# Crystals of space group P-4m2: c-axis lattice thermal conductivity at 300 K and maximum zone-centre phonon frequency without LO shift

Below are 11 crystals of space group P-4m2 with their c-axis lattice thermal conductivity at 300 K and maximum zone-centre phonon frequency without LO shift. All values were calculated with PBEsol using VASP 6.6.1.

```
crystal     c-axis lattice thermal conductivity at 300 K (W/(m K))  max. phonon at Γ, no LO shift (cm⁻¹)
Al2Ga3InN6                                                    36.0                                 767.4
B2SbAs                                                       192.1                                 673.6
GePbC2                                                        59.4                                 632.5
Al3InAs2P2                                                     9.5                                 417.7
Al5GaAs6                                                      31.8                                 386.5
Al2SbP                                                        24.3                                 383.6
Ga2SbP                                                        20.9                                 322.7
Zn3HgS4                                                        1.6                                 320.0
ZnSnAs2                                                       17.3                                 237.1
GaInSb2                                                       11.4                                 201.7
Zn2TeSe                                                       12.1                                 194.9
```

Where the c-axis lattice thermal conductivity at 300 K is higher, the maximum zone-centre phonon frequency without LO shift is mostly higher too. Compare Ga2SbP with Al3InAs2P2: c-axis lattice thermal conductivity at 300 K 20.9 W/(m K) against 9.5 W/(m K), maximum zone-centre phonon frequency without LO shift 322.7 cm⁻¹ against 417.7 cm⁻¹. The c-axis lattice thermal conductivity at 300 K of Ga2SbP is higher, yet its maximum zone-centre phonon frequency without LO shift is lower. Of all entries, Al2Ga3InN6 has the highest maximum zone-centre phonon frequency without LO shift, at 767.4 cm⁻¹, and Zn2TeSe the lowest, at 194.9 cm⁻¹. Mean maximum zone-centre phonon frequency without LO shift: 250.7 cm⁻¹ for the 3 crystals that contain zinc, 473.2 cm⁻¹ for the rest.